Below are the maximum shift of a host atom, maximum atomic spin moment, outward shift of the neighbours and defect formation energy of 6 point defects in crystals that contain silicon. None of these numbers are measured. They come from r2SCAN calculations done in VASP 6.6.1.

| crystal | crystal structure | defect | max. shift of a host atom (Å) | max. spin moment of an atom (μB) | mean outward shift of neighbours (Å) | defect formation energy (eV) |
|---|---|---|---|---|---|---|
| K6Si2O7 | P2_1/c | K vacancy (site 2 of 3), cell of 29 atoms | 0.4 | 0.1 | 0.157 | 3.6 |
| Si5SnN8 | R-3m | N vacancy (next to 4 Si), cell of 27 atoms | 0.1 | 0.2 | 0.062 | 5.1 |
| SiGe2Sn3N8 | Imm2 | Sn vacancy (4-fold site), cell of 27 atoms | 0.6 | 0.4 | 0.210 | 7.8 |
| ZrSi3O8 | Cmmm | Si vacancy (site 2 of 2), cell of 23 atoms | 0.3 | 0.7 | 0.157 | 12.8 |
| CoNi3Si8 | I4/mmm | Co-on-Si antisite, cell of 24 atoms | 0.1 | 1.8 | 0.090 | 0.8 |
| MnSi | P2_13 | Mn vacancy, cell of 31 atoms | 0.2 | 2.5 | -0.049 | 1.8 |

In most cases, a crystal whose outward shift of the neighbours is larger also has a maximum shift of a host atom that is larger. The trend does not hold everywhere. The Co-on-Si antisite in CoNi3Si8 has a larger outward shift of the neighbours than the Mn vacancy in MnSi (0.090 Å vs. -0.049 Å), and still its maximum shift of a host atom (0.1 Å) is smaller than that of the Mn vacancy in MnSi (0.2 Å). The defects are neutral, and their energies are for atoms exchanged with the pure elements.